Computed elastic constant C11, elastic constant C12 and transverse speed of sound for a set of crystals that contain lutetium

The table lists the elastic constant C11, elastic constant C12 and transverse speed of sound of 11 crystals that contain lutetium, calculated with MACE-MPA-0 in MACE 0.3.16.

```
crystal             C11 (GPa)  C12 (GPa)  transverse speed of sound (km/s)
Lu2PN (P4/mmm)            243     110.41                             3.100
LuTaO4 (I-4m2)            327      96.85                             2.459
ErLu (WC type)             79      34.42                             1.650
LuTl3 (Cu3Au type)         66      44.07                             1.165
LuBiO3 (P3m1)             198     151.93                             1.444
LuYBiSb (R3m)              97      31.25                             1.976
GdLuO3 (P3m1)             251     154.36                             1.982
Lu2BiP (R-3m)             107      34.18                             1.967
LaLuBiAs (R3m)            101      35.14                             2.016
Lu2Hf2O7 (Fd-3m)          359     110.53                             3.279
LuInN2 (P4/mmm)           378      65.21                             3.510
```

- LuInN2 has the highest transverse speed of sound in the table, 3.510 km/s. The lowest is that of LuTl3, 1.165 km/s.
- Crystals with a higher transverse speed of sound tend to have a higher elastic constant C11.
- The trend does not hold for LuYBiSb relative to LuBiO3: transverse speed of sound 1.976 km/s against 1.444 km/s, elastic constant C11 97 GPa against 198 GPa. The crystal with the higher transverse speed of sound thus has the lower elastic constant C11.
- The transverse speed of sound of LuYBiSb, 1.976 km/s, is close to that of GdLuO3, 1.982 km/s. Their elastic constant C11 differs markedly, 97 GPa against 251 GPa.